## Calculated maximum gap near the Fermi level and defect formation energy for point defects in crystals that contain zinc

We use GPAW to calculate, with r2SCAN, the maximum gap near the Fermi level and defect formation energy of 6 point defects in crystals that contain zinc. The table collects the results.

| crystal | crystal structure | defect | max. gap near the Fermi level (eV) | defect formation energy (eV) |
|---|---|---|---|---|
| ZnHgS2 | P3m1 | Zn-on-Hg antisite, cell of 36 atoms | 0.99 | −1.6 |
| MgZn2Se3 | P3m1 | Zn-on-Mg antisite, cell of 24 atoms | 2.02 | 1.2 |
| Zn3CdAs8 | C222 | Zn vacancy (site 2 of 2), cell of 23 atoms | 0.73 | 2.2 |
| Ba2ZnGe2O7 | P-42_1m | Ge interstitial, cell of 25 atoms | 2.47 | 3.5 |
| Zn2SeS | R3m | Zn vacancy (next to 1 S and 3 Se), cell of 27 atoms | 2.12 | 3.9 |
| ZnAl2O4 | spinel | Zn vacancy, cell of 27 atoms | 4.17 | 6.9 |

The Zn vacancy in ZnAl2O4 has the largest maximum gap near the Fermi level in the table, 4.17 eV, and the Zn vacancy in Zn3CdAs8 has the smallest maximum gap near the Fermi level, 0.73 eV. Where the defect formation energy is higher, the maximum gap near the Fermi level tends to be larger too. The tendency fails for the Zn vacancy in Zn3CdAs8 against the Zn-on-Hg antisite in ZnHgS2: the defect formation energy of the Zn vacancy in Zn3CdAs8 is higher (2.2 eV versus −1.6 eV), and still its maximum gap near the Fermi level is smaller (0.73 eV versus 0.99 eV).

The defect energies assume neutral defects and atoms exchanged with the pure elements.